Calculations with PBE in VASP 6.6.1 gave the mean nearest-neighbour distance and density of states near the Fermi level of 13 films that contain titanium, which the table reports.

| crystal | crystal structure | film | mean nearest-neighbour distance (Å) | DOS within 0.2 eV of the Fermi level (states/eV per atom) |
|---|---|---|---|---|
| TiVO4(100) | I-4m2 | 7.5 Å | 1.8360 | 0.350 |
| ZrTi4N5(001) | Immm | 22.9 Å | 2.0998 | 0.457 |
| TiIrO4(100) | I-4m2 | 3.9 Å | 1.8750 | 0.500 |
| TiTaSi2(010) | – | 8 Å, Ta at the surface | 2.6340 | 0.664 |
| TiO(10-10) | P-62m | 7.3 Å | 2.0244 | 0.744 |
| TiZnNiCu(110) | P4mm | 8.6 Å | 2.4799 | 0.765 |
| Ti2Al3Ir(010) | – | 12 Å, Ir at the surface | 2.6872 | 0.777 |
| TiTaCoRu(110) | – | 9 Å, Co at the surface | 2.5642 | 0.779 |
| TiCo(110) | CsCl type | 8.4 Å | 2.4813 | 0.836 |
| TiS(10-10) | NiAs type | 11.3 Å | 2.4211 | 0.895 |
| Ti3Al2Mo5(010) | – | 12 Å, Al at the surface | 2.6551 | 0.959 |
| TiMo(001) | – | 10 Å, Ti at the surface | 2.5674 | 1.344 |
| Ti2Zn(110) | I4/mmm | 4.3 Å | 2.6630 | 1.942 |

In most cases, a larger mean nearest-neighbour distance goes with a higher density of states near the Fermi level. TiTaSi2(010) and TiS(10-10) depart from this tendency. The mean nearest-neighbour distance of TiTaSi2(010) is larger (2.6340 Å against 2.4211 Å), but its density of states near the Fermi level is lower (0.664 states/eV per atom against 0.895 states/eV per atom). Ti2Al3Ir(010) and TiMo(001) form another exception. Of the two, Ti2Al3Ir(010) has the larger mean nearest-neighbour distance, 2.6872 Å against 2.5674 Å, but its density of states near the Fermi level of 0.777 states/eV per atom is lower than the 1.344 states/eV per atom of TiMo(001).